The table holds calculated volume per atom and density. It covers 10 crystals with the rock-salt structure. The calculations used r2SCAN+D4 in the unnamed plane-wave code. The mass column needs no calculation. The formula fixes it.

```
crystal	volume per atom (Å³)	mean atomic mass (u)	density (g/cm³)
KF	18.67	29.0	2.6
RbBr	40.99	82.7	3.4
AlN	8.16	20.5	4.2
TiC	10.07	29.9	4.9
TiN	9.40	30.9	5.5
YN	14.57	51.5	5.9
CdS	20.05	72.2	6.0
SnSe	26.69	98.8	6.1
PbS	26.35	119.6	7.5
HfN	11.52	96.2	13.9
```

In most cases a higher mean atomic mass goes with a larger volume per atom. This is a tendency, not a law. Compare TiN and KF. The mean atomic mass of TiN is higher: 30.9 u against 29.0 u. But its volume per atom is smaller: 9.40 Å³ against 18.67 Å³.